For 12 films with (110) faces that contain hydrogen, the electron affinity, band gap and ionisation energy were calculated with HSE06 in VASP, and the results are collected below. The crystal structures had been relaxed beforehand with a different method, PBEsol.

| crystal | crystal structure | film | electron affinity (eV) | band gap (eV) | ionisation energy (eV) |
|---|---|---|---|---|---|
| CaH2(110) | fluorite | 17.1 Å | 1.81 | 1.442 | 3.255 |
| KH(110) | rock salt | 4.0 Å | 0.84 | 3.354 | 4.197 |
| Ba2PtH6(110) | Cmce | 10.9 Å | 1.37 | 2.931 | 4.306 |
| LiH(110) | rock salt | 14.1 Å | 1.01 | 4.014 | 5.023 |
| YbH2(110) | Pnma | 5.9 Å | 1.38 | 3.716 | 5.098 |
| KHS(110) | P2_1/m | 9.5 Å | 1.13 | 4.235 | 5.363 |
| NaHO(110) | P2_1/m | 9.4 Å | 1.24 | 4.265 | 5.506 |
| LiTeH(110) | Pmc2_1 | 11.2 Å | 2.27 | 3.257 | 5.526 |
| CaHF(110) | half-Heusler | 11.5 Å | 0.89 | 4.786 | 5.674 |
| Cs2PtH2Br4(110) | – | 8 Å, H at the surface | 2.61 | 3.701 | 6.311 |
| Mg3HF5(110) | – | 10 Å, H at the surface | 1.74 | 4.904 | 6.644 |
| LiAlH4(110) | P-43m | 14.2 Å | 2.99 | 4.644 | 7.634 |

Crystals with a larger band gap tend to have a higher ionisation energy as well. One exception is LiH(110), which has a larger band gap than LiTeH(110) (4.014 eV against 3.257 eV) but a lower ionisation energy (5.023 eV against 5.526 eV). At 4.904 eV, the band gap of Mg3HF5(110) is the largest in the table. At the other end stands CaH2(110), whose band gap of 1.442 eV is the smallest.